# Table of defect formation energy and density of states near the Fermi level for point defects in crystals that contain nitrogen

This entry collects defect formation energy and density of states near the Fermi level for 15 point defects in crystals that contain nitrogen. None of the values is measured: I calculated all of them in Quantum ESPRESSO with PBEsol.

```json
[
  {"crystal": "Ti3CrN4", "crystal structure": "P4/mmm", "defect": "Cr-on-Ti antisite (site 2 of 2), cell of 32 atoms", "defect formation energy (eV)": 2.79, "DOS within 0.4 eV of the Fermi level (states/eV per atom)": 0.45},
  {"crystal": "WN", "crystal structure": "WC type", "defect": "B interstitial, +1% biaxial strain in the (0001) plane, cell of 37 atoms", "defect formation energy (eV)": 2.97, "DOS within 0.4 eV of the Fermi level (states/eV per atom)": 0.43},
  {"crystal": "TiN", "crystal structure": "I4/mmm", "defect": "N interstitial, −1% biaxial strain in the (001) plane, cell of 33 atoms", "defect formation energy (eV)": 4.90, "DOS within 0.4 eV of the Fermi level (states/eV per atom)": 0.37},
  {"crystal": "ZrTi2N3", "crystal structure": "P2/m", "defect": "Ti vacancy (site 3 of 3), cell of 23 atoms", "defect formation energy (eV)": 4.52, "DOS within 0.4 eV of the Fermi level (states/eV per atom)": 0.35},
  {"crystal": "HfTi2CN2", "crystal structure": "P3m1", "defect": "N vacancy (next to 3 Hf and 3 Ti), cell of 23 atoms", "defect formation energy (eV)": 3.17, "DOS within 0.4 eV of the Fermi level (states/eV per atom)": 0.35},
  {"crystal": "ZrHfN2", "crystal structure": "P4/mmm", "defect": "N vacancy (next to 4 Hf and 2 Zr), cell of 31 atoms", "defect formation energy (eV)": 3.55, "DOS within 0.4 eV of the Fermi level (states/eV per atom)": 0.33},
  {"crystal": "ZrTiCN", "crystal structure": "R3m", "defect": "Ti-on-Zr antisite, cell of 28 atoms", "defect formation energy (eV)": 0.15, "DOS within 0.4 eV of the Fermi level (states/eV per atom)": 0.30},
  {"crystal": "ZrHfTiN3", "crystal structure": "I4mm", "defect": "Ti vacancy, cell of 29 atoms", "defect formation energy (eV)": 2.38, "DOS within 0.4 eV of the Fermi level (states/eV per atom)": 0.28},
  {"crystal": "HfTiCN", "crystal structure": "P4/mmm", "defect": "Hf vacancy, −1% biaxial strain in the (001) plane, cell of 31 atoms", "defect formation energy (eV)": 5.38, "DOS within 0.4 eV of the Fermi level (states/eV per atom)": 0.21},
  {"crystal": "Zr2Hf2C3N", "crystal structure": "R-3m", "defect": "N-on-C antisite (next to 3 Hf and 3 Zr), cell of 32 atoms", "defect formation energy (eV)": -2.07, "DOS within 0.4 eV of the Fermi level (states/eV per atom)": 0.19},
  {"crystal": "AlGaAsN", "crystal structure": "P3m1", "defect": "As vacancy (next to 3 Al and 1 Ga), cell of 31 atoms", "defect formation energy (eV)": 1.26, "DOS within 0.4 eV of the Fermi level (states/eV per atom)": 0.16},
  {"crystal": "In2PN", "crystal structure": "R3m", "defect": "H interstitial, cell of 29 atoms", "defect formation energy (eV)": -0.43, "DOS within 0.4 eV of the Fermi level (states/eV per atom)": 0.11},
  {"crystal": "GaInAsN", "crystal structure": "P3m1", "defect": "Ga interstitial, cell of 37 atoms", "defect formation energy (eV)": 2.01, "DOS within 0.4 eV of the Fermi level (states/eV per atom)": 0.08},
  {"crystal": "ZnSnN2", "crystal structure": "P-6m2", "defect": "H interstitial, cell of 33 atoms", "defect formation energy (eV)": -0.52, "DOS within 0.4 eV of the Fermi level (states/eV per atom)": 0.05},
  {"crystal": "YSc2N3", "crystal structure": "P-3m1", "defect": "Sc-on-Y antisite, cell of 24 atoms", "defect formation energy (eV)": -0.46, "DOS within 0.4 eV of the Fermi level (states/eV per atom)": 0.04}
]
```

The density of states near the Fermi level ranges from 0.04 states/eV per atom for the Sc-on-Y antisite in YSc2N3 to 0.45 states/eV per atom for the Cr-on-Ti antisite in Ti3CrN4. On the whole, the defect formation energy is higher where the density of states near the Fermi level is higher. Compare the Cr-on-Ti antisite in Ti3CrN4 and the Hf vacancy in HfTiCN. Although the density of states near the Fermi level of the Cr-on-Ti antisite in Ti3CrN4 (0.45 states/eV per atom) is higher than that of the Hf vacancy in HfTiCN (0.21 states/eV per atom), the defect formation energy of the Cr-on-Ti antisite in Ti3CrN4 (2.79 eV) is lower than that of the Hf vacancy in HfTiCN (5.38 eV). The 7 crystals that contain titanium have a mean density of states near the Fermi level of 0.33 states/eV per atom. The others average 0.17 states/eV per atom.